I run PBE calculations in VASP 6.6.1 for 9 crystals of space group P4mm that contain sulfur, and the table shows the resulting density and volume per atom. The mean atomic mass is not a calculated result. It follows from the formula alone.

| crystal | density (g/cm³) | volume per atom (Å³) | mean atomic mass (u) |
|---|---|---|---|
| Be6S | 1.5 | 13.7 | 12.3 |
| MgBe2SO2 | 2.5 | 11.8 | 17.7 |
| ScInS3 | 3.3 | 25.7 | 51.2 |
| MgPtS3 | 3.9 | 26.9 | 63.1 |
| WS3 | 4.5 | 25.7 | 70.0 |
| CuAuS3 | 5.5 | 21.6 | 71.3 |
| BiS | 8.7 | 22.9 | 120.5 |
| ScPt3S | 12.1 | 18.1 | 132.5 |
| Bi3Te2S | 5.8 | 43.7 | 152.4 |

The density ranges from 1.5 g/cm³ for Be6S up to 12.1 g/cm³ for ScPt3S. The mean atomic mass and the density mostly go together. A higher mean atomic mass usually comes with a higher density. Compare Bi3Te2S with BiS. The mean atomic mass is 152.4 u for Bi3Te2S and 120.5 u for BiS. The density is 5.8 g/cm³ and 8.7 g/cm³. So Bi3Te2S has the higher mean atomic mass and yet the lower density. Even with its heavier atoms, Bi3Te2S has the lower density. Each atom takes up 43.7 Å³, compared with 22.9 Å³ in BiS, and that settles it.